**Films with (11-20) faces: ionisation energy, electron affinity and band gap**

Included here are 9 films with (11-20) faces, each with its ionisation energy, electron affinity and band gap. The calculations were carried out in CP2K 2026.2 at the LDA level. Before these calculations, all geometries had been optimised using PBEsol.

```json
[
  {"crystal": "AgHF2(11-20)", "crystal structure": "R-3m", "film": "7.4 Å", "ionisation energy (eV)": 6.305, "electron affinity (eV)": 4.752, "band gap (eV)": 1.55},
  {"crystal": "Ga2AsN(11-20)", "crystal structure": "P3m1", "film": "9.0 Å", "ionisation energy (eV)": 4.811, "electron affinity (eV)": 4.614, "band gap (eV)": 0.20},
  {"crystal": "Pb5Te2S3(11-20)", "crystal structure": "R-3m", "film": "4.3 Å", "ionisation energy (eV)": 5.039, "electron affinity (eV)": 3.650, "band gap (eV)": 1.39},
  {"crystal": "Al2Ga2InAs5(11-20)", "crystal structure": "R3m", "film": "4.1 Å", "ionisation energy (eV)": 5.422, "electron affinity (eV)": 3.766, "band gap (eV)": 1.66},
  {"crystal": "InBP2(11-20)", "crystal structure": "R3m", "film": "5.4 Å", "ionisation energy (eV)": 4.497, "electron affinity (eV)": 4.306, "band gap (eV)": 0.19},
  {"crystal": "AlGa3As2P2(11-20)", "crystal structure": "R3m", "film": "9.8 Å", "ionisation energy (eV)": 5.294, "electron affinity (eV)": 4.523, "band gap (eV)": 0.77},
  {"crystal": "Zn2Hg3Te4Se(11-20)", "crystal structure": "R3m", "film": "8.8 Å", "ionisation energy (eV)": 5.230, "electron affinity (eV)": 4.143, "band gap (eV)": 1.09},
  {"crystal": "AlGa3As3P(11-20)", "crystal structure": "R3m", "film": "9.9 Å", "ionisation energy (eV)": 5.176, "electron affinity (eV)": 4.438, "band gap (eV)": 0.74},
  {"crystal": "VGaC2(11-20)", "crystal structure": "R3m", "film": "8.2 Å", "ionisation energy (eV)": 4.671, "electron affinity (eV)": 4.238, "band gap (eV)": 0.43}
]
```

In most cases, the entries with a higher ionisation energy are also those with a larger band gap. The trend does not hold for AlGa3As2P2(11-20) and Pb5Te2S3(11-20). Although AlGa3As2P2(11-20) has the higher ionisation energy of the two (5.294 eV versus 5.039 eV), its band gap of 0.77 eV is smaller than that of Pb5Te2S3(11-20) (1.39 eV).

The mean band gap is 0.57 eV for the 3 crystals that contain phosphorus and 1.05 eV for those that do not. Across the set, band gap ranges from 0.19 eV for InBP2(11-20) to 1.66 eV for Al2Ga2InAs5(11-20).